Values of effective hole mass, band gap and density for crystals of space group R-3m that contain oxygen

The table lists effective hole mass, band gap and density for 7 crystals of space group R-3m that contain oxygen. All values were calculated with r2SCAN in VASP.

| crystal | hole mass (mₑ) | band gap (eV) | density (g/cm³) |
|---|---|---|---|
| LiCrO2 | 3.5 | 2.2 | 4.3 |
| Sn2SeO3 | 2.1 | 2.1 | 5.9 |
| SrCa2P2O8 | 2.0 | 6.1 | 3.9 |
| Ba2CaB2O6 | 1.6 | 5.0 | 4.7 |
| Ba2MgB2O6 | 1.3 | 5.6 | 5.1 |
| Mg3Zn2O5 | 1.1 | 3.6 | 5.0 |
| LuSiO | 0.6 | 0.9 | 7.4 |

The band gap ranges from 0.9 eV for LuSiO to 6.1 eV for SrCa2P2O8. Where the band gap is larger, the density is mostly lower. Ba2MgB2O6 and LiCrO2 go against this. The band gap of Ba2MgB2O6 is larger, 5.6 eV against 2.2 eV. Yet its density is higher, 5.1 g/cm³ against 4.3 g/cm³.